**Chlorine-doped crystals that contain oxygen: maximum atomic spin moment and gap between filled and empty levels**

This update covers 15 chlorine-doped crystals that contain oxygen, with the maximum atomic spin moment and gap between filled and empty levels of each calculated with PBEsol in VASP 6.6.1.

```
crystal    crystal structure                             defect  max. spin moment of an atom (μB)  gap between filled and empty levels (eV)
Ba2LaRuO6                P-1         Cl-doped, cell of 40 atoms                             1.812                                      0.00
LiO                    P-62m         Cl-doped, cell of 36 atoms                             0.078                                      0.00
Mn2CrO4                 C2/c         Cl-doped, cell of 28 atoms                             4.183                                      0.00
Li7BiO6                   R3         Cl-doped, cell of 28 atoms                             0.155                                      0.00
BiSbO4                  Cmmm         Cl-doped, cell of 24 atoms                             0.216                                      0.00
MnP2O6                 P-31m         Cl-doped, cell of 27 atoms                             4.489                                      0.00
YIO                        –  Cl-doped, sheet, cell of 24 atoms                             0.099                                      0.00
ZrHfSi2O8                I-4         Cl-doped, cell of 24 atoms                             0.489                                      0.06
Hf2TiVO8                  Pm         Cl-doped, cell of 24 atoms                             1.602                                      0.07
ZrO2                P4_2/nmc         Cl-doped, cell of 24 atoms                             0.321                                      0.08
ZrTiO4                Pmc2_1         Cl-doped, cell of 24 atoms                             0.312                                      0.11
LuScSi2O7                 C2         Cl-doped, cell of 33 atoms                             0.293                                      0.36
MgTiO3                     –  Cl-doped, sheet, cell of 30 atoms                             0.376                                      0.43
Cs3TaO8                I-42m         Cl-doped, cell of 24 atoms                             0.407                                      0.43
SbAsO4                     –  Cl-doped, sheet, cell of 24 atoms                             0.234                                      0.47
```

Cl-doped MnP2O6 comes out on top for maximum atomic spin moment with 4.489 μB, while Cl-doped LiO sits at the bottom with 0.078 μB. We see no clear relation between the maximum atomic spin moment and the gap between filled and empty levels in this table.